### Computed ionisation energy and minimum direct gap of films that contain zinc

The table below lists the ionisation energy and minimum direct gap of 9 films that contain zinc, calculated with HSE06@PBE in GPAW. These values refer to structures relaxed beforehand with PBEsol.

```
crystal	crystal structure	film	ionisation energy (eV)	minimum direct gap (eV)
SrZnCdAs2(11-20)	P3m1	6.5 Å	4.3	1.00
Zn2AsI(11-20)	P3m1	8.3 Å	5.7	2.42
MgZnHgTe3(11-20)	P3m1	6.7 Å	5.7	2.25
ZnTe(11-20)	wurtzite	10.7 Å	5.7	2.82
Mg5Zn2O7(100)	C2/m	9.4 Å	6.1	4.48
Mg5Zn5Te4Se6(11-20)	–	10 Å, Te at the surface	6.3	3.15
ZnSe(110)	zinc blende	8.0 Å	6.4	2.91
ZnCd3Se4(010)	Cm	4.2 Å	6.5	3.12
MgZnO2(010)	Pmc2_1	11.2 Å	6.7	3.50
```

- The minimum direct gap and the ionisation energy broadly rise together. Crystals with a larger minimum direct gap mostly also have a higher ionisation energy.
- This does not hold for Mg5Zn2O7(100) and ZnCd3Se4(010). Although the minimum direct gap of Mg5Zn2O7(100) is larger (4.48 eV compared with 3.12 eV), its ionisation energy is lower (6.1 eV compared with 6.5 eV).
- Of the crystals listed, Mg5Zn2O7(100) has the largest minimum direct gap, at 4.48 eV, while SrZnCdAs2(11-20) has the smallest, at 1.00 eV.